Calculations with CHGNet 0.3.0 in the chgnet package provided the bulk modulus, elastic constant C33 and Debye temperature of 12 crystals that contain indium, which are listed in the table below. The mean atomic mass follows from the chemical formula, so it does not depend on the calculations.

| crystal | bulk modulus (GPa) | C33 (GPa) | mean atomic mass (u) | elastic Debye temperature (K) |
|---|---|---|---|---|
| InAlSb2 (P3m1) | 30.3 | 43.28 | 96 | 76 |
| InP (wurtzite) | 39.8 | 57.03 | 73 | 179 |
| InCuTe2 (I-42d) | 41.2 | 41.94 | 108 | 58 |
| GaInAs2 (P3m1) | 42.7 | 57.89 | 84 | 78 |
| InN (wurtzite) | 93.9 | 142.70 | 64 | 280 |
| InFe2BiO6 (R3) | 96.1 | 116.29 | 53 | 351 |
| GaIn3N4 (R3m) | 107.3 | 197.97 | 59 | 279 |
| In2O3 (R-3c) | 117.6 | 141.79 | 56 | 343 |
| GaInN2 (P3m1) | 126.6 | 214.99 | 53 | 352 |
| In2MoO6 (P4_2/mnm) | 130.7 | 255.19 | 47 | 376 |
| MnIn2FeO6 (P-6m2) | 137.8 | 196.27 | 44 | 419 |
| InAlN2 (P3m1) | 163.0 | 284.67 | 42 | 461 |

In general, a higher bulk modulus goes with a lower mean atomic mass, although the trend is not strict. In2O3 and InFe2BiO6 run against this tendency. In2O3 has the higher bulk modulus of the two (117.6 GPa and 96.1 GPa), while its mean atomic mass is higher (56 u and 53 u). With 163.0 GPa, the bulk modulus of InAlN2 is the highest in the table. That of InAlSb2, 30.3 GPa, is the lowest.